**Calculated outward shift of the neighbours and maximum shift of a host atom for point defects in crystals that contain chlorine**

In this experiment 13 point defects in crystals that contain chlorine were calculated with PBEsol in VASP 6.6.1, and their outward shift of the neighbours and maximum shift of a host atom are set out below.

```json
[
  {"crystal": "Ba2TlPCl2", "crystal structure": "P-6m2", "defect": "Tl-on-Ba antisite, cell of 24 atoms", "mean outward shift of neighbours (Å)": 0.20, "max. shift of a host atom (Å)": 1.607},
  {"crystal": "Cs2AgSbCl6", "crystal structure": "Fm-3m", "defect": "Ag-on-Cs antisite, cell of 30 atoms", "mean outward shift of neighbours (Å)": -0.04, "max. shift of a host atom (Å)": 0.959},
  {"crystal": "CsRbSnCl6", "crystal structure": "F-43m", "defect": "Sn vacancy, cell of 35 atoms", "mean outward shift of neighbours (Å)": -0.17, "max. shift of a host atom (Å)": 0.848},
  {"crystal": "Cs2Ge2Br3Cl3", "crystal structure": "Cm", "defect": "Cl vacancy (1-fold site), cell of 29 atoms", "mean outward shift of neighbours (Å)": -0.57, "max. shift of a host atom (Å)": 0.579},
  {"crystal": "Sc4CCl4O", "crystal structure": "–", "defect": "Sc vacancy (next to 1 C, 3 Cl and 2 O), sheet, cell of 19 atoms", "mean outward shift of neighbours (Å)": 0.04, "max. shift of a host atom (Å)": 0.353},
  {"crystal": "Sr2NCl", "crystal structure": "R-3m", "defect": "Sr vacancy, +1% biaxial strain in the (0001) plane, cell of 27 atoms", "mean outward shift of neighbours (Å)": 0.28, "max. shift of a host atom (Å)": 0.279},
  {"crystal": "Li8P2BrCl", "crystal structure": "P2/m", "defect": "P vacancy (site 2 of 2), cell of 23 atoms", "mean outward shift of neighbours (Å)": 0.03, "max. shift of a host atom (Å)": 0.195},
  {"crystal": "CdCl2", "crystal structure": "–", "defect": "Cd vacancy, sheet, cell of 35 atoms", "mean outward shift of neighbours (Å)": 0.15, "max. shift of a host atom (Å)": 0.159},
  {"crystal": "In2Pd3PCl", "crystal structure": "R3m", "defect": "Cl vacancy, cell of 27 atoms", "mean outward shift of neighbours (Å)": -0.08, "max. shift of a host atom (Å)": 0.127},
  {"crystal": "K4Na4AsPCl2", "crystal structure": "Pm", "defect": "Cl vacancy (site 2 of 2), cell of 23 atoms", "mean outward shift of neighbours (Å)": 0.05, "max. shift of a host atom (Å)": 0.105},
  {"crystal": "AlCuCl4", "crystal structure": "P-42c", "defect": "Cu vacancy, cell of 23 atoms", "mean outward shift of neighbours (Å)": 0.06, "max. shift of a host atom (Å)": 0.097},
  {"crystal": "NaSr2ClO6", "crystal structure": "Fm-3m", "defect": "Na vacancy, cell of 39 atoms", "mean outward shift of neighbours (Å)": 0.01, "max. shift of a host atom (Å)": 0.075},
  {"crystal": "Li6BrClO2", "crystal structure": "P4/mmm", "defect": "Cl-on-Br antisite, cell of 40 atoms", "mean outward shift of neighbours (Å)": -0.03, "max. shift of a host atom (Å)": 0.035}
]
```

No crystal in the table exceeds the Sr vacancy in Sr2NCl in outward shift of the neighbours (0.28 Å), and none falls below the Cl vacancy in Cs2Ge2Br3Cl3 (−0.57 Å). No clear relation between the outward shift of the neighbours and the maximum shift of a host atom appears in this table. The 3 crystals that contain caesium have a mean outward shift of the neighbours of −0.26 Å, the remainder one of 0.07 Å.